# Calculated ionisation energy, band gap and electron affinity for films with (010) faces

This table covers 15 films with (010) faces. Its columns hold the ionisation energy, band gap and electron affinity, which we obtain from HSE03 calculations in VASP. All structures here are relaxed beforehand with PBE.

| crystal | crystal structure | film | ionisation energy (eV) | band gap (eV) | electron affinity (eV) |
|---|---|---|---|---|---|
| HfO2(010) | P2_1/c | 7.8 Å | 4.64 | 2.8 | 1.810 |
| ZrHfO4(010) | Pmmn | 5.4 Å | 5.72 | 3.8 | 1.940 |
| Ba2Sn(010) | Pnma | 11.4 Å | 2.45 | 0.3 | 2.105 |
| TeO2(010) | P2_12_12_1 | 5.1 Å | 6.64 | 4.0 | 2.612 |
| SiGe(010) | Imm2 | 17.8 Å, H-capped | 4.75 | 1.3 | 3.443 |
| SiGe5(010) | Imm2 | 18.2 Å, H-capped | 4.64 | 1.0 | 3.669 |
| Al2In3As4P(010) | Cm | 8.4 Å | 5.51 | 1.8 | 3.727 |
| AlAgSeS(010) | Cc | 12.5 Å | 6.34 | 2.5 | 3.866 |
| Sb4Te3Se3(010) | C2/m | 8.3 Å | 5.40 | 1.5 | 3.921 |
| Ge2TeS(010) | Cm | 8.1 Å | 5.23 | 1.3 | 3.925 |
| GaIn2SbAs2(010) | Imm2 | 13.1 Å | 4.83 | 0.9 | 3.949 |
| SiO2(010) | Pna2_1 | 14.3 Å | 9.12 | 5.2 | 3.963 |
| TiO2(010) | Pnma | 5.7 Å | 8.75 | 4.7 | 4.090 |
| ZnSnAsP(010) | Cc | 8.2 Å | 5.34 | 1.1 | 4.270 |
| SiGeN2O(010) | Cm | 9.0 Å | 7.29 | 2.8 | 4.471 |

SiO2(010) has the largest band gap in the table, 5.2 eV, and Ba2Sn(010) has the smallest band gap, 0.3 eV. On the whole, the crystals with the larger band gap also have the higher ionisation energy. Compare HfO2(010) and ZnSnAsP(010). The band gap of HfO2(010) is larger, 2.8 eV against 1.1 eV, but its ionisation energy is lower: 4.64 eV against 5.34 eV. On average, the band gap is 3.9 eV for the 6 crystals that contain oxygen and 1.3 eV for the others.